# Results for crystals of space group C2/m that contain oxygen: band gap, density and volume per atom

Below are calculated values of the band gap, density and volume per atom for 10 crystals of space group C2/m that contain oxygen. The method is r2SCAN, and the program is VASP. The mean atomic mass follows directly from the formula. No calculation is needed for it.

| crystal | mean atomic mass (u) | band gap (eV) | density (g/cm³) | volume per atom (Å³) |
|---|---|---|---|---|
| Ca2Mn3O8 | 29 | 1.9 | 4.128 | 11.54 |
| Ca10ZnCdO12 | 32 | 3.8 | 3.960 | 13.46 |
| Ca2ScRuO6 | 32 | 0.7 | 4.452 | 12.02 |
| Zr3Si2O10 | 33 | 3.1 | 4.631 | 11.71 |
| AlGaCu2O4 | 36 | 1.8 | 5.719 | 10.45 |
| NbO2 | 42 | 0.0 | 5.112 | 13.53 |
| LiCu7O4 | 43 | 1.1 | 5.612 | 12.72 |
| LiTaO3 | 47 | 4.7 | 6.557 | 11.95 |
| LaCO | 56 | 3.4 | 5.358 | 17.24 |
| Cs2AgAuO2 | 100 | 1.6 | 5.488 | 30.39 |

The band gap of LiTaO3 is 4.7 eV, the largest in the table. The band gap of NbO2 is 0.0 eV, the smallest. For these crystals, the band gap and the volume per atom appear unrelated.